Crystals that contain tin: width of the top valence band and density

Listed below are 8 crystals that contain tin together with their width of the top valence band and density. These values were obtained from calculations with PBE performed in the unnamed code. The mean atomic mass required no calculation of the crystal and was obtained from the formula alone.

| crystal | structure | top valence band width (eV) | mean atomic mass (u) | density (g/cm³) |
|---|---|---|---|---|
| CsSnI3 | cubic perovskite | 2.03 | 126 | 4.26 |
| SnTe | rock salt | 3.49 | 123 | 6.21 |
| ZnSnP2 | chalcopyrite | 1.33 | 62 | 4.40 |
| BaSnO3 | cubic perovskite | 0.97 | 61 | 6.93 |
| SnTeO3 | R3c | 0.39 | 59 | 5.58 |
| SnO2 | rutile | 1.18 | 50 | 6.63 |
| ZnSnO3 | R3c | 0.29 | 46 | 6.59 |
| CaSnF6 | R-3 | 0.16 | 34 | 2.94 |

The width of the top valence band ranged from 0.16 eV for CaSnF6 to 3.49 eV for SnTe. The width of the top valence band and the mean atomic mass tended to rise together: where the width of the top valence band was larger, the mean atomic mass was usually higher as well. A comparison of SnTe and CsSnI3 gave a contrary result: SnTe had a larger width of the top valence band (3.49 eV, against 2.03 eV for CsSnI3), but its mean atomic mass was lower (123 u, against 126 u). Among the crystals in the table, 4 contain oxygen. Their mean width of the top valence band was 0.71 eV, while that of the others was 1.75 eV.